**Lattice parameter c, density and mean nearest-neighbour distance of crystals of space group I4/m that contain oxygen**

For 7 crystals of space group I4/m that contain oxygen I have computed the lattice parameter c, density and mean nearest-neighbour distance with CHGNet 0.3.0+D3(BJ), using the chgnet package. The results are collected in the table below. The mean atomic mass is derived from the formula of each crystal and not from the calculations.

| crystal | c (Å) | density (g/cm³) | mean atomic mass (u) | mean nearest-neighbour distance (Å) |
|---|---|---|---|---|
| Ca2ScPO6 | 7.652 | 3.95 | 25 | 1.91 |
| Ca2ScNbO6 | 8.095 | 4.18 | 31 | 2.10 |
| Ca2ScAsO6 | 7.857 | 4.30 | 30 | 1.99 |
| Ca2ScSbO6 | 8.057 | 4.59 | 34 | 2.09 |
| Ca2ScVO6 | 7.900 | 3.90 | 27 | 2.01 |
| Sr2TiSnO6 | 8.082 | 5.73 | 44 | 2.10 |
| Sr2NiWO6 | 8.049 | 6.81 | 51 | 2.08 |

Of the crystals in the table, Ca2ScNbO6 has the largest lattice parameter c, 8.095 Å, and Ca2ScPO6 the smallest, 7.652 Å. I find that mean nearest-neighbour distance and lattice parameter c tend to rise together: where the mean nearest-neighbour distance is larger, the lattice parameter c is usually larger as well. The series Ca2ScPO6 7.652 Å, Ca2ScAsO6 7.857 Å, Ca2ScSbO6 8.057 Å differs in a single element, taken from successive rows of one group, and the lattice parameter c grows steadily along it.